## Mean nearest-neighbour distance and density, calculated for crystals of space group I4/mmm that contain tantalum

This brief covers 13 crystals of space group I4/mmm that contain tantalum. Their mean nearest-neighbour distance and density were calculated with PBE, run in CP2K. Unlike the other columns, the mean atomic mass comes from the formula alone.

| crystal | mean nearest-neighbour distance (Å) | mean atomic mass (u) | density (g/cm³) |
|---|---|---|---|
| TaNiSi2 | 2.59 | 73.95 | 9.0 |
| TaAl3 | 2.73 | 65.47 | 6.8 |
| Ta3Nb2C5 | 2.23 | 78.87 | 11.7 |
| TaGe2 | 2.79 | 108.74 | 10.9 |
| TaMo2 | 2.76 | 124.28 | 12.5 |
| Na2SrTa2Te7 | 2.90 | 115.72 | 5.4 |
| Ta2PbAs2O9 | 2.04 | 61.64 | 8.0 |
| Ta2VC3 | 2.15 | 74.81 | 11.8 |
| Ta | 2.79 | 180.95 | 16.2 |
| TaGa3 | 2.71 | 97.53 | 10.0 |
| Ta2O5 | 1.91 | 63.13 | 5.6 |
| Hf4TaN5 | 2.23 | 96.49 | 14.1 |
| TaRe2 | 2.74 | 184.46 | 19.3 |

The mean nearest-neighbour distance and the mean atomic mass broadly move together: crystals with a larger mean nearest-neighbour distance generally have a higher mean atomic mass. For TaAl3 and Hf4TaN5 the order is different: TaAl3 has the larger mean nearest-neighbour distance (2.73 Å versus 2.23 Å), while its mean atomic mass (65.47 u) is lower than that of Hf4TaN5 (96.49 u).

Similarly, Na2SrTa2Te7 has a larger mean nearest-neighbour distance than TaRe2, at 2.90 Å compared with 2.74 Å, while its mean atomic mass is lower, at 115.72 u compared with 184.46 u. TaGa3 and TaRe2 have nearly the same mean nearest-neighbour distance (2.71 Å and 2.74 Å) but clearly different mean atomic mass: 97.53 u against 184.46 u. Values of mean nearest-neighbour distance range from 1.91 Å for Ta2O5 to 2.90 Å for Na2SrTa2Te7.